Results for crystals that contain gallium: densities of states near the Fermi level

I ran LDA calculations in CP2K for 10 crystals that contain gallium, and the table gives their densities of states near the Fermi level. I took the structures from an earlier relaxation with PBE. Unlike the other columns, the mean atomic mass follows from the formula alone and needs no calculation.

```
crystal     structure  mean atomic mass (u)  DOS within 0.2 eV of the Fermi level (states/eV per atom)
GaInAsN           R3m                  68.4                                                       0.12
Ga4Sb3N          Amm2                  82.3                                                       0.31
Zr4AlGaC2       P-6m2                  60.7                                                       0.34
ZrGa2            Cmmm                  76.9                                                       0.35
GaNi2As        Pmn2_1                  65.5                                                       0.40
MnGaGe         P4/nmm                  65.8                                                       0.47
Zn2GaNi3       P4/mmm                  62.8                                                       0.52
V3Zn3Ga2N2      P-4m2                  51.6                                                       0.71
Mn6AlGaC2       Fm-3m                  45.0                                                       0.99
V3Ga            Pm-3n                  55.6                                                       1.92
```

The highest density of states near the Fermi level in the table belongs to V3Ga (1.92 states/eV per atom), the lowest to GaInAsN (0.12 states/eV per atom). Crystals with a higher density of states near the Fermi level mostly have a lower mean atomic mass. Against this trend, MnGaGe has a mean atomic mass of 65.8 u, which is higher than the 60.7 u of Zr4AlGaC2, although its density of states near the Fermi level of 0.47 states/eV per atom is higher than the 0.34 states/eV per atom of Zr4AlGaC2. I note that some of these crystals exist only on paper, and the calculations do not tell whether they can be made.